For 17 crystals that contain zirconium, the table reports the band gaps as calculated with r2SCAN+D3(BJ)-ATM in the unnamed code. The geometries rest on a prior relaxation with r2SCAN, a different method from the one used for the values. The formula gives the mean atomic mass directly. It is not an outcome of the calculations.

<table>
<tr><th>crystal</th><th>mean atomic mass (u)</th><th>band gap (eV)</th></tr>
<tr><td>ZrSi3Ge2O12 (P1)</td><td>28.48</td><td>5.1</td></tr>
<tr><td>ZrTi3O8 (Pm)</td><td>30.23</td><td>3.4</td></tr>
<tr><td>ZrSiC2 (P3m1)</td><td>35.83</td><td>1.1</td></tr>
<tr><td>Sr2ZrTiO6 (I4/m)</td><td>41.03</td><td>3.1</td></tr>
<tr><td>ZrO2 (Pca2_1)</td><td>41.07</td><td>4.4</td></tr>
<tr><td>Zr3HfO8 (P1)</td><td>48.35</td><td>4.4</td></tr>
<tr><td>ZrHf2SiO8 (R3m)</td><td>50.36</td><td>2.9</td></tr>
<tr><td>NaZr2BiO6 (R3)</td><td>51.04</td><td>3.7</td></tr>
<tr><td>ZrHf2GeO8 (R3m)</td><td>54.07</td><td>2.8</td></tr>
<tr><td>ZrMo3N4 (P-3m1)</td><td>54.39</td><td>0.0</td></tr>
<tr><td>ZrHfO4 (Pc)</td><td>55.62</td><td>4.5</td></tr>
<tr><td>Zr3HfSi8 (Pm)</td><td>56.40</td><td>0.0</td></tr>
<tr><td>Zr3HfSi8 (Imm2)</td><td>56.40</td><td>0.0</td></tr>
<tr><td>Zr3HfSi8 (P-1)</td><td>56.40</td><td>0.0</td></tr>
<tr><td>ZrHf2SnO8 (R3m)</td><td>57.91</td><td>3.4</td></tr>
<tr><td>ZrHf3O8 (P1)</td><td>62.89</td><td>4.7</td></tr>
<tr><td>ZrHf3O8 (Cmmm)</td><td>62.89</td><td>4.3</td></tr>
</table>

The band gap and the mean atomic mass show no clear relation in this table. Among the crystals that contain oxygen, 12 in number, the band gap averages 3.9 eV. Among the rest it averages 0.2 eV. In the series ZrHf2SiO8 2.9 eV, ZrHf2GeO8 2.8 eV, ZrHf2SnO8 3.4 eV, one element moves down its group of the periodic table, but the band gap does not change in one direction throughout. These calculations say nothing about whether every crystal listed here can be made, and some are known only on paper.